Calculated change in volume per atom and distance to the site's neighbours of point defects in crystals that contain lithium

For 10 point defects in crystals that contain lithium, we calculated the change in volume per atom and distance to the site's neighbours with PW91, using SIESTA 5.4.2. The results are collected in the table below.

| crystal | crystal structure | defect | change in volume (%) | mean distance to neighbours (Å) |
|---|---|---|---|---|
| LiCo2S2O2 | Cm | 25% P | 8.052 | 2.269 |
| Li2ZnCdP2 | R3m | 25% Bi | 4.557 | 3.004 |
| Li | bcc | La-doped, cell of 54 atoms | 2.098 | 3.249 |
| LiHgP | R3m | 12.5% Se, +3% biaxial strain in the (111) plane | 1.261 | 2.835 |
| Li2AlAg | F-43m | Zn-doped, cell of 32 atoms | -0.458 | 2.711 |
| BaNaLi4Si2 | Pmm2 | 6.25% Ga | -0.688 | 2.669 |
| Li3Ag5 | P3m1 | 5% Zn | -0.697 | 2.874 |
| Li7Pb2 | Cmmm | Sb-doped, cell of 36 atoms | -1.109 | 3.109 |
| LiAl | Fd-3m | 6.25% Zn | -1.454 | 2.673 |
| LiAlH4 | Cmm2 | 6.25% O, +0.75% biaxial strain in the (110) plane | -4.418 | 1.764 |

No clear tendency links the distance to the site's neighbours to the change in volume per atom in this table. Of all entries, LiCo2S2O2 with 25% P has the largest change in volume per atom (8.052 %), while LiAlH4 with 6.25% O has the smallest (-4.418 %).